Results for elemental crystals: volume per atom and density

Below are volume per atom and density of 8 elemental crystals, all computed with PBEsol using the unnamed plane-wave code.

```
crystal,structure,volume per atom (Å³),density (g/cm³)
Rb,P6_3/mmc,83.62,1.70
Co,Fmmm,11.28,8.68
Zr,bcc,22.00,6.89
Tl,Cmcm,28.77,11.80
Ta,fcc,18.20,16.51
Au,Imm2,17.12,19.11
Br,R-3m,26.16,5.07
C,C2/m,9.50,2.10
```

With 83.62 Å³, Rb tops the table in volume per atom. At the bottom is C, with 9.50 Å³. No clear link between the density and the volume per atom appears here. The density in g/cm³ is the mean atomic mass in u, divided by the volume per atom in Å³, times 1.6605.